For each of 9 point defects in crystals that contain germanium, density of states near the Fermi level and maximum shift of a host atom are given. These were obtained with PBE, run in VASP 6.6.1.

```
crystal,crystal structure,defect,DOS within 0.4 eV of the Fermi level (states/eV per atom),max. shift of a host atom (Å)
SiGeSn2,P3m1,"Si-on-Ge antisite, cell of 36 atoms",0.27,0.07
LaAlGe,I4_1md,"Ge-on-Al antisite, cell of 30 atoms",0.37,0.08
Si3GeSn2C4,Cm,"Ge-on-Si antisite (next to 2 C), cell of 30 atoms",0.10,0.08
GePb,zinc blende,"Ge-on-Pb antisite, cell of 32 atoms",0.22,0.22
ZnGeAsP,R3m,"P vacancy, cell of 27 atoms",0.27,0.29
CaGa2GeTe,P6_3mc,"Ga-on-Te antisite, cell of 30 atoms",0.25,0.36
SnGeSiC,P3m1,"Ge vacancy, cell of 35 atoms",0.15,0.37
Si3Ge5Sn2,R3m,"Si vacancy (next to 4 Ge), cell of 29 atoms",0.24,0.50
SiGe2Sn,R3m,"Sn vacancy, cell of 27 atoms",0.25,0.67
```

In this table, the maximum shift of a host atom does not follow the density of states near the Fermi level in any clear way. The maximum shift of a host atom ranges from 0.07 Å for the Si-on-Ge antisite in SiGeSn2 to 0.67 Å for the Sn vacancy in SiGe2Sn.